**A table of crystals that contain tantalum with their formation energy and Fermi velocity**

The table covers 7 crystals that contain tantalum. Its columns give the formation energy and Fermi velocity, computed with HSE06 in the unnamed plane-wave code.

| crystal | structure | formation energy (eV/atom) | mean Fermi velocity (×10⁵ m/s) |
|---|---|---|---|
| TaPt | P4/nmm | −0.78 | 6.87 |
| TaMoN2 | P-6m2 | −0.71 | 5.35 |
| TaRh | P4/nmm | −0.58 | 4.63 |
| TaPd | P4/nmm | −0.50 | 6.08 |
| TaNi | P4/nmm | −0.26 | 5.30 |
| TaMo | CsCl type | −0.21 | 8.18 |
| TaSiC2 | P-4m2 | 0.20 | 4.96 |

Of all the crystals here, TaSiC2 has the highest formation energy: 0.20 eV/atom. At the other end sits TaPt, with −0.78 eV/atom. These crystals show no clear relation between Fermi velocity and formation energy. The series TaNi −0.26 eV/atom, TaPd −0.50 eV/atom, TaPt −0.78 eV/atom changes one element at a time, down a single group. The formation energy drops steadily along it. Compare TaMoN2 and TaNi. The Fermi velocity is nearly equal, 5.35 ×10⁵ m/s against 5.30 ×10⁵ m/s, but the formation energy is not: −0.71 eV/atom for TaMoN2, −0.26 eV/atom for TaNi.